This table contains 9 crystals of space group Cm. Their minimum direct gaps were not taken from experiment but calculated with HSE06 in VASP. These calculations were performed on structures that had already been relaxed at the rev-vdW-DF2 level. Unlike the other columns, the mean atomic mass is determined by the composition alone and does not come from the calculations.

```
crystal        minimum direct gap (eV)  mean atomic mass (u)
GeSnO2                            2.69                    56
GeSn7O8                           2.37                    64
GaTlTeSe                          0.57                   120
SnPbO2                            2.30                    89
Ti2Tl2AsPSe10                     1.42                    88
GaInTeSe                          1.05                    98
Mg2CdGeO4                         1.95                    37
GaInSe2                           1.14                    86
Sn4AsClF4                         1.09                    66
```

Among the listed crystals, the minimum direct gap of GeSnO2 is largest and that of GaTlTeSe is smallest, with 2.69 eV and 0.57 eV respectively. For most crystals in the table, a larger minimum direct gap is accompanied by a lower mean atomic mass.

One deviation is found for SnPbO2 and Sn4AsClF4. The minimum direct gap is 2.30 eV for SnPbO2 and 1.09 eV for Sn4AsClF4, while the mean atomic mass is 89 u and 66 u, so the mean atomic mass of SnPbO2 is higher despite its larger minimum direct gap. A mean minimum direct gap of 2.33 eV is obtained for the 4 crystals that contain oxygen, compared with 1.05 eV for the others.